Calculations with PBE, performed in SIESTA, yield the mean nearest-neighbour distance, density and lattice parameter c of the 8 crystals of space group P4_2/mmc listed below. Mean atomic masses are included for reference. They are fixed by the formula and are not calculated quantities.

```
crystal,mean atomic mass (u),mean nearest-neighbour distance (Å),density (g/cm³),c (Å)
ZnO,40.69,2.021,5.540,5.41
ZrH,46.12,2.047,5.835,5.01
CuO,39.77,1.963,5.863,5.19
PdS,69.24,2.349,5.945,6.18
TaO2F,57.99,1.963,6.287,7.76
CoO,37.47,1.884,6.431,5.19
PdO,61.21,2.056,7.846,5.42
PtS,113.57,2.337,9.889,6.15
```

Of all crystals listed, TaO2F has the largest lattice parameter c (7.76 Å) and ZrH the smallest (5.01 Å). Crystals with a larger lattice parameter c tend to have a higher mean atomic mass as well.

A counterexample is provided by TaO2F and PtS. The lattice parameter c is 7.76 Å for TaO2F and 6.15 Å for PtS, so that of TaO2F is larger. The mean atomic mass is 57.99 u for TaO2F and 113.57 u for PtS, so that of TaO2F is lower. Although the lattice parameter c of PdS (6.18 Å) is close to that of PtS (6.15 Å), their mean atomic mass differs markedly: 69.24 u against 113.57 u.